In this exercise we look at 11 films with (100) faces. For each one, the electron affinity, ionisation energy, band gap and surface energy were calculated with PBE, using GPAW 26.7.0 with local orbitals.

```
crystal          crystal structure    film  electron affinity (eV)  ionisation energy (eV)  band gap (eV)  surface energy (J/m²)
SiO2(100)                   rutile  16.9 Å                   3.867                     8.3          4.448                  1.143
BaS2(100)                     Cmmm   8.6 Å                   2.417                     3.4          0.950                  0.779
Li3AgBrCl3(100)               I4mm   7.8 Å                   3.002                     5.7          2.708                  0.202
Bi2SeO2(100)                I4/mmm   3.9 Å                   3.308                     4.7          1.410                  0.512
In2Se3(100)                   Imm2  10.4 Å                   4.224                     5.4          1.132                  0.355
ZrO2(100)                 P4_2/nmc   9.0 Å                   2.452                     5.2          2.758                  1.528
SiGeN2O(100)                  P2_1   9.7 Å                   3.781                     6.6          2.814                  1.606
LiBeP(100)                  P4/nmm   3.6 Å                   1.670                     3.9          2.196                  0.775
AlIn2AsP2(100)                Imm2   4.2 Å                   3.437                     5.4          1.963                  0.532
InAuAsCl(100)               Pmn2_1   4.1 Å                   4.324                     5.4          1.107                  0.124
MgZnF4(100)                   Cmmm   6.7 Å                   4.974                     9.2          4.191                  0.610
```

The electron affinity ranges from 1.670 eV for LiBeP(100) up to 4.974 eV for MgZnF4(100). There is a clear tendency here: where the electron affinity is larger, the ionisation energy is usually higher too. A departure from this is found for InAuAsCl(100) and SiGeN2O(100). Although the electron affinity of InAuAsCl(100) is larger (4.324 eV versus 3.781 eV), its ionisation energy is lower (5.4 eV versus 6.6 eV).